We calculated the Fermi velocity and density of states near the Fermi level of 7 crystals that contain vanadium with revPBE, using SIESTA, and collect the results in the table below. The crystal structures used in these calculations had been relaxed beforehand with PBEsol. The mean atomic mass listed in the table is not a calculated quantity but follows directly from the chemical formula.

| crystal | structure | mean Fermi velocity (×10⁵ m/s) | mean atomic mass (u) | DOS within 0.2 eV of the Fermi level (states/eV per atom) |
|---|---|---|---|---|
| VNi2Sn | Heusler | 1.901 | 71.76 | 1.30 |
| VSnH | P-6m2 | 2.628 | 56.89 | 0.78 |
| VWC2 | Pmm2 | 2.946 | 64.70 | 0.73 |
| VPd3 | I4/mmm | 3.066 | 92.55 | 0.80 |
| VFeRu2 | Heusler | 3.110 | 77.23 | 0.80 |
| TiVGe2 | Cmmm | 3.190 | 61.02 | 0.68 |
| TaVCN | P4/mmm | 4.601 | 64.48 | 0.66 |

With a Fermi velocity of 4.601 ×10⁵ m/s, TaVCN stands at the upper end of the range, while VNi2Sn, at 1.901 ×10⁵ m/s, marks the lower end. In general, the Fermi velocity decreases as the density of states near the Fermi level increases, so that a higher density of states near the Fermi level mostly goes with a lower Fermi velocity. Comparing VFeRu2 and VWC2 shows a deviation from this behaviour, since VFeRu2 combines a higher density of states near the Fermi level (0.80 states/eV per atom against 0.73 states/eV per atom) with a Fermi velocity that is higher (3.110 ×10⁵ m/s against 2.946 ×10⁵ m/s).